## Computed density, band gap and volume per atom for a set of crystals of space group Pm that contain selenium

For 10 crystals of space group Pm that contain selenium, we report the density, band gap and volume per atom as obtained from calculations with r2SCAN, run in VASP.

| crystal | density (g/cm³) | band gap (eV) | volume per atom (Å³) |
|---|---|---|---|
| Hf2Te3Se | 7.264 | 0.000 | 31.19 |
| Bi5Sb3Se12 | 6.648 | 1.077 | 29.45 |
| Cd3HgSe4 | 6.084 | 0.566 | 29.13 |
| Sn2Te3Se | 5.974 | 0.000 | 32.39 |
| Zn7HgTe7Se | 5.910 | 0.996 | 28.63 |
| TaNbSe5 | 5.580 | 0.000 | 28.43 |
| AlInAg2Se4 | 5.249 | 0.000 | 26.63 |
| Ga4SeS3 | 3.987 | 2.063 | 23.64 |
| Mg5ZnTeSe3S2 | 3.348 | 2.106 | 25.44 |
| KNaH2Se2 | 2.690 | 3.034 | 22.85 |

As a rule, though not without exceptions, the crystals whose volume per atom is larger are those whose band gap is smaller. Set against AlInAg2Se4, Bi5Sb3Se12 breaks the pattern: with 29.45 Å³ its volume per atom is larger than the 26.63 Å³ of AlInAg2Se4, but with 1.077 eV its band gap is larger than the 0.000 eV of AlInAg2Se4. It should be kept in mind that calculations like these cannot tell whether all of the crystals can be made, and some of them have so far existed only on paper.